The mean nearest-neighbour distances in the following table are calculated values. They were obtained with r2SCAN in VASP for 10 crystals that contain scandium. Unlike the other columns, the mean atomic mass comes straight from the formula and not from the calculations.

```
crystal,structure,mean nearest-neighbour distance (Å),mean atomic mass (u)
Sc2SnSe4,I-4m2,2.68,75
Sc4Cu4Se7S,Imm2,2.43,64
ScSe,P6_3/mmc,2.71,62
ScGa5N6,P-4m2,1.97,40
Y2ScAlN4,Cm,2.15,38
ScGaCu2O4,P-3m1,1.89,38
ScZrBC2,Cmcm,1.80,34
Sc2AlBN4,Pm,1.80,23
ScAl3N4,Pmm2,1.92,23
ScBC,P6_3/mmc,1.95,23
```

If you compare the mean nearest-neighbour distance and the mean atomic mass column, you will see that a larger mean nearest-neighbour distance mostly goes with a higher mean atomic mass. ScAl3N4 and ScZrBC2 go against this tendency. The mean nearest-neighbour distance is 1.92 Å for ScAl3N4 and 1.80 Å for ScZrBC2, so it is larger for ScAl3N4, but the mean atomic mass of ScAl3N4 is lower: 23 u compared with 34 u.

Calculations of this kind do not tell us whether all of these crystals can be made. Some of them exist only on paper.